The table below gives the density and volume per atom of 6 crystals that contain germanium, calculated with PBE in VASP. The mean atomic mass in the table follows from the chemical formula alone.

| crystal | structure | density (g/cm³) | mean atomic mass (u) | volume per atom (Å³) |
|---|---|---|---|---|
| GeCl2 | P6mm | 2.121 | 48 | 37.45 |
| GeSb4Te4 | P-3m1 | 6.216 | 119 | 31.76 |
| In2Ge | CdI2 type | 6.692 | 101 | 25.00 |
| WGe5 | P4/mmm | 6.960 | 91 | 21.75 |
| GeBiH3 | I4/mcm | 7.629 | 57 | 12.39 |
| HfTi2Ge3 | P-4m2 | 7.765 | 82 | 17.54 |

In most cases, a crystal whose volume per atom is larger has a lower density. For HfTi2Ge3 and GeBiH3, the relation is reversed. The volume per atom of HfTi2Ge3 is larger (17.54 Å³ against 12.39 Å³), but its density is higher (7.765 g/cm³ against 7.629 g/cm³). The density ranges from 2.121 g/cm³ for GeCl2 to 7.765 g/cm³ for HfTi2Ge3.